VASP 6.6.1 calculations at the N12 level provide the distance to the site's neighbours, change in volume per atom and substitution energy listed here for 7 point defects in crystals that contain aluminium.

```
crystal	crystal structure	defect	mean distance to neighbours (Å)	change in volume (%)	substitution energy (eV)
TiAlCu2	Heusler	Hf-doped, cell of 32 atoms	2.635	0.839	-0.1
NbAlRu2	Heusler	Co-doped, cell of 32 atoms	2.624	-0.715	0.7
Ti2AlN	P6_3/mmc	Bi-doped, cell of 32 atoms	2.717	4.020	4.9
AlPt2	Pnma	Sn-doped, cell of 24 atoms	2.747	2.163	1.3
AlCu2BS4	I-4	Sn-doped, cell of 32 atoms	2.528	3.065	2.8
Al5InSb3As3	P3m1	Pb-doped, cell of 48 atoms	2.752	1.066	1.3
Al4Ni3Rh	P4/mmm	Mn-doped, cell of 32 atoms	2.464	0.038	0.8
```

Crystals with a larger change in volume per atom mostly have a higher substitution energy as well. Hf-doped TiAlCu2 and Co-doped NbAlRu2 go against this tendency. The change in volume per atom of Hf-doped TiAlCu2 is larger (0.839 % against -0.715 %), but its substitution energy is lower (-0.1 eV against 0.7 eV). Substitution energy ranges from -0.1 eV for Hf-doped TiAlCu2 to 4.9 eV for Bi-doped Ti2AlN.